**Point defects in crystals that contain carbon: calculated distance to the site's neighbours, maximum gap near the Fermi level and change in volume per atom**

We report the distance to the site's neighbours, maximum gap near the Fermi level and change in volume per atom of 8 point defects in crystals that contain carbon, calculated at the GFN1-xTB level with tblite 0.8.0.

\begin{tabular}{lrrrrr}
\hline
crystal & crystal structure & defect & mean distance to neighbours (Å) & max. gap near the Fermi level (eV) & change in volume (\%) \\
\hline
GeSiC2 & R3m & Al-doped, cell of 28 atoms & 2.0855 & 0.662 & 1.112 \\
SiC & Imm2 & Al-doped, −3\% biaxial strain in the (110) plane, cell of 32 atoms & 2.0112 & 1.097 & 0.713 \\
Si2C3 & I-4m2 & 8.33\% B & 1.9910 & 1.154 & 1.936 \\
GeC & P6\_3mc & 6.25\% N, −2\% biaxial strain in the (0001) plane & 2.0583 & 1.412 & 1.386 \\
Si4SnC5 & P3m1 & N-doped, cell of 30 atoms & 1.9512 & 1.539 & -0.747 \\
Si5SnC6 & P3m1 & N-doped, cell of 36 atoms & 1.9414 & 1.767 & -0.508 \\
Si4GeC5 & Cm & N-doped, cell of 30 atoms & 1.9299 & 2.052 & -0.633 \\
C & R-3m & 3.12\% P, +0.5\% biaxial strain in the (111) plane & 1.7343 & 3.953 & 3.803 \\
\hline
\end{tabular}

The distance to the site's neighbours does not follow the change in volume per atom in any obvious way here. In this set, the change in volume per atom spans -0.747 % (N-doped Si4SnC5) to 3.803 % (C with 3.12% P).